Calculated values of the minimum optical phonon frequency and band gap follow for 10 crystals of space group P4mm that contain oxygen. The method is r2SCAN, and the program is the unnamed code.

| crystal | min. optical phonon at Γ (cm⁻¹) | band gap (eV) |
|---|---|---|
| Ba2ZrTiO6 | 90.4 | 2.86 |
| Ba2HfTiO6 | 93.3 | 2.94 |
| CsNbO3 | 88.8 | 2.06 |
| RbNbO3 | 113.7 | 2.10 |
| NaNbO3 | 35.0 | 2.18 |
| Ba2TiSnO6 | 96.4 | 3.07 |
| ReMoO6 | -30.6 | 0.00 |
| KNbO3 | -121.9 | 2.00 |
| WMoO6 | -225.1 | 0.48 |
| LiNbO3 | 181.9 | 2.44 |

In the table, Ba2TiSnO6 has the largest band gap, at 3.07 eV, and ReMoO6 has the smallest band gap, at 0.00 eV. A higher minimum optical phonon frequency generally goes with a larger band gap. Compare RbNbO3 with Ba2ZrTiO6: the minimum optical phonon frequency is 113.7 cm⁻¹ and 90.4 cm⁻¹, so RbNbO3 has the higher minimum optical phonon frequency. The band gap of RbNbO3 (2.10 eV) is nevertheless smaller than that of Ba2ZrTiO6 (2.86 eV). Series with one element going down a group: LiNbO3 2.44 eV, NaNbO3 2.18 eV, KNbO3 2.00 eV, RbNbO3 2.10 eV, CsNbO3 2.06 eV. The band gap changes direction along it.

Negative values in the phonon table are to be read as imaginary frequencies. They indicate that this form of the structure is not stable.